**Calculated shear modulus, mean nearest-neighbour distance and bulk modulus of crystals of space group Cmm2**

Listed below are the shear modulus, mean nearest-neighbour distance and bulk modulus of 10 crystals of space group Cmm2, as obtained from calculations at the PET-OMat-S level with UPET 0.3.1.

```
crystal	shear modulus (GPa)	mean nearest-neighbour distance (Å)	bulk modulus (GPa)
TaIr2RuO8	91.48	1.994	243.4
Nb2WMo3	82.42	2.738	226.0
TaNbW2Si8	138.36	2.648	190.6
KEuCu5Pd5	42.40	2.633	92.3
SiGe2Sn3C2	16.61	2.185	71.5
Cu2AuAsSe2S2	11.48	2.357	62.2
Si5Sn2Pb	30.14	2.504	56.6
MgCd3Se2S2	16.67	2.552	49.0
Y3ZnTlAs2P2	6.79	2.667	37.2
TaCuAg2Te2S2	14.73	2.455	25.5
```

- With a shear modulus of 138.36 GPa, TaNbW2Si8 stands at the top of the set. Y3ZnTlAs2P2 stands at the bottom, with 6.79 GPa.
- In the majority of cases, the crystals of higher shear modulus are also those of higher bulk modulus.
- An exception is Si5Sn2Pb. Its shear modulus (30.14 GPa) is higher than that of SiGe2Sn3C2 (16.61 GPa), yet its bulk modulus, 56.6 GPa, is lower than the 71.5 GPa of SiGe2Sn3C2.
- The comparison of MgCd3Se2S2 with Cu2AuAsSe2S2 gives a further exception. With 16.67 GPa, the shear modulus of MgCd3Se2S2 is higher than the 11.48 GPa of Cu2AuAsSe2S2, whereas the bulk modulus of MgCd3Se2S2, at 49.0 GPa, is lower than that of Cu2AuAsSe2S2, at 62.2 GPa.